For 10 point defects in crystals that contain silicon, we collect here the maximum atomic spin moment and gap between filled and empty levels as calculated with PBE using VASP 6.6.1.

| crystal | crystal structure | defect | max. spin moment of an atom (μB) | gap between filled and empty levels (eV) |
|---|---|---|---|---|
| HfSiO4 | I4_1/amd | Si vacancy, cell of 35 atoms | 0.7 | 0.00 |
| SiSnC2 | P3m1 | 16.7% Bi | 0.4 | 0.11 |
| TiSiO4 | Pmn2_1 | 12.5% As | 0.3 | 0.00 |
| Si2GeN4 | Cc | C-doped, cell of 28 atoms | 0.3 | 0.87 |
| MgZnSi2N4 | P2_1 | 12.5% C | 0.3 | 0.50 |
| BaSi6N8 | Imm2 | 12.5% C | 0.3 | 0.06 |
| Si2SnC | R3m | Sn vacancy, cell of 27 atoms | 0.2 | 0.00 |
| SiGeSe2S2 | C2 | Br-doped, cell of 36 atoms | 0.2 | 0.28 |
| SiC | wurtzite | C vacancy, cell of 35 atoms | 0.2 | 0.00 |
| SiO2 | P4_12_12 | Ga-doped, cell of 24 atoms | 0.1 | 0.00 |

The mean gap between filled and empty levels is 0.48 eV among the 3 crystals that contain nitrogen and 0.06 eV among the rest. We find no consistent pattern linking the maximum atomic spin moment to the gap between filled and empty levels in this table.